## Band gaps of crystals that contain selenium

None of the values below were measured. The band gaps of these 15 crystals that contain selenium were calculated with HSEsol in VASP. These values rest on structures that had already been relaxed with a different method, r2SCAN. Unlike the other columns, the mean atomic mass needs no calculation, since the formula alone fixes it.

```
crystal      structure  mean atomic mass (u)  band gap (eV)
BaSrSn2Se6        Imm2                  93.6          0.217
Cd8Te6SeS         Pmm2                 111.0          1.177
LiSbSe2           Pmmn                  71.7          0.354
Zn3CdSe2S2        P3m1                  66.3          2.264
Hg2Pb4SeS5        P3m1                 122.4          0.950
Ga2TeSe2            P1                  85.0          1.922
Mg6Zn2Te7Se       Imm2                  78.0          1.143
GaIn3Te2Se2       F222                 103.4          0.403
ZnHgSeS           P3m1                  94.3          1.126
Hg6Te3Se2S        P3m1                 148.0          0.000
CuAgHgSnSe4       Aem2                 100.8          0.000
Mg5Se2S3           R3m                  37.6          3.629
Mg3Te2Se          Imm2                  67.8          2.853
Al2BiSe4        P4/nnc                  82.7          2.928
Zn2BeSeS2         P3m1                  47.1          3.017
```

Where the mean atomic mass is higher, the band gap is mostly smaller. The tendency has exceptions, among them Cd8Te6SeS and LiSbSe2. Although the mean atomic mass of Cd8Te6SeS is higher, at 111.0 u against 71.7 u, its band gap is larger: 1.177 eV against 0.354 eV. On average, the band gap comes to 2.542 eV for the 3 crystals that contain magnesium, and to 1.196 eV for the rest.